**Calculated volume per atom, formation energy, density and lattice parameter c for crystals of space group P-6 that contain carbon**

The following table collects the volume per atom, formation energy, density and lattice parameter c for 7 crystals of space group P-6 that contain carbon. Every entry comes from a calculation with PET-OMAD-S in UPET 0.3.1.

```
crystal    volume per atom (Å³)  formation energy (eV/atom)  density (g/cm³)  c (Å)
TaNbC2                    11.99                     -0.1627             10.3  5.898
Ta2NbV3C6                 10.96                     -0.0731              8.6  5.787
TaNb2V3C6                 10.96                     -0.0619              7.5  5.784
Ta3V2WC6                  10.87                     -0.0574             11.5  5.668
NbVC2                     10.96                     -0.0526              6.4  5.784
Ta3VW2C6                  11.17                     -0.0449             12.8  5.712
TaWC2                     11.45                     -0.0282             14.1  5.749
```

The lattice parameter c ranges from 5.668 Å for Ta3V2WC6 up to 5.898 Å for TaNbC2. In most rows, the formation energy is lower when the lattice parameter c is larger. This is a tendency rather than a strict rule. A departure from this is found for TaWC2 and Ta3V2WC6. Although the lattice parameter c of TaWC2 is larger (5.749 Å versus 5.668 Å), its formation energy is higher (-0.0282 eV/atom versus -0.0574 eV/atom). Among the crystals, 4 contain niobium. Their lattice parameter c averages 5.813 Å, and that of the other crystals averages 5.710 Å.